Calculated ionisation energy, electron affinity and minimum direct gap for films that contain oxygen

Here are 14 films that contain oxygen with their ionisation energy, electron affinity and minimum direct gap, calculated with HSE06@PBE using GPAW 26.7.0. All structures had been relaxed beforehand with PBEsol.

\begin{tabular}{lrrrrr}
\hline
crystal & crystal structure & film & ionisation energy (eV) & electron affinity (eV) & minimum direct gap (eV) \\
\hline
SnO2(110) & I4\_1/amd & 4.3 Å & 7.746 & 4.915 & 2.91 \\
ZnO(001) & rock salt & 17.1 Å & 6.545 & 3.964 & 3.76 \\
CaSeO4(001) & I4\_1/a & 8.7 Å & 8.972 & 3.400 & 5.57 \\
MgWO4(001) & P2/c & 9.9 Å & 8.394 & 3.354 & 5.16 \\
YNbO4(100) & P2\_1 & 10.2 Å & 7.980 & 3.320 & 4.66 \\
SiO2(100) & rutile & 12.6 Å & 9.965 & 3.286 & 6.68 \\
TaAlO4(100) & C2/m & 11.6 Å & 8.889 & 3.008 & 5.93 \\
MgO(110) & rock salt & 6.0 Å & 6.053 & 2.449 & 3.60 \\
ZrO2(101) & P4\_2/nmc & 8.8 Å & 7.983 & 2.237 & 5.88 \\
Na2LiN3O6(010) & Imm2 & 15.4 Å & 6.318 & 2.194 & 4.29 \\
NaHO(010) & P2\_1/m & 6.7 Å & 5.569 & 1.294 & 4.41 \\
ZrHfO4(001) & P2\_1 & 15.6 Å & 5.739 & 1.293 & 4.45 \\
RbNaLi2O2(100) & Pmn2\_1 & 3.4 Å & 4.070 & 1.220 & 2.86 \\
Y2O3(0001) & R-3c & 12.5 Å & 4.633 & 0.961 & 3.79 \\
\hline
\end{tabular}

Crystals with a higher ionisation energy mostly have a larger minimum direct gap as well, though not in every case. SnO2(110) doesn't follow this. Its ionisation energy is higher than that of NaHO(010) (7.746 eV against 5.569 eV), yet its minimum direct gap, 2.91 eV, is smaller than the 4.41 eV of NaHO(010). The same goes for ZnO(001) compared with ZrHfO4(001). Its ionisation energy is higher, 6.545 eV versus 5.739 eV, but its minimum direct gap, at 3.76 eV, is smaller than the 4.45 eV of ZrHfO4(001). Looking at minimum direct gap, SiO2(100) comes out highest at 6.68 eV and RbNaLi2O2(100) lowest at 2.86 eV.